For 16 crystals that contain magnesium, the mean nearest-neighbour distance, band gap and density were calculated with LDA in SIESTA. The values are collected in the following table. The mean atomic mass in the table is not a calculated result but follows directly from the chemical formula.

```
crystal             structure  mean atomic mass (u)  mean nearest-neighbour distance (Å)  band gap (eV)  density (g/cm³)
KMgAs                  P4/nmm                    46                               2.9153            1.3             3.03
Li2MgPb               Heusler                    61                               2.8850            0.0             5.51
BaMg2P2                 P-3m1                    50                               2.7352            1.1             3.41
MgZn3Sb2S              P4/mmm                    71                               2.6532            0.0             5.13
Mg2ZnHgTe3S              Pmm2                    91                               2.5730            0.6             5.25
MgHgPBr                   R3m                    84                               2.5026            0.0             5.17
Mg2GaAgSe4             Pmn2_1                    68                               2.4711            1.4             4.47
MgRuP2                    R3m                    47                               2.2990            0.0             3.88
CaMg3F8                 Pm-3m                    22                               2.1534            6.2             3.51
LiMgN            half-Heusler                    15                               2.1364            2.5             2.50
NaMgF3       cubic perovskite                    21                               2.0836            6.0             3.04
MgAgF3       cubic perovskite                    38                               2.0766            1.8             5.57
MgZnO2                     Cm                    30                               1.9494            2.1             4.39
MgZn3O4                    Cm                    36                               1.9458            1.5             5.16
MgCdWMoO8                  P2                    45                               1.8815            2.5             6.60
MgCN2                P6_3/mmc                    16                               1.4739            3.3             2.52
```

The mean nearest-neighbour distance ranges from 1.4739 Å for MgCN2 to 2.9153 Å for KMgAs. The band gap and the mean nearest-neighbour distance tend to move in opposite directions: where the band gap is larger, the mean nearest-neighbour distance is mostly smaller.

One counterexample is CaMg3F8, whose band gap of 6.2 eV is larger than that of MgZn3O4 (1.5 eV). Its mean nearest-neighbour distance of 2.1534 Å is nevertheless larger than the 1.9458 Å found for MgZn3O4. Another counterexample is given by KMgAs and MgHgPBr. With 1.3 eV, the band gap of KMgAs is larger than the 0.0 eV of MgHgPBr, whereas the mean nearest-neighbour distance of KMgAs, 2.9153 Å, is larger than that of MgHgPBr, 2.5026 Å.

Band gaps calculated with LDA are usually smaller than measured ones.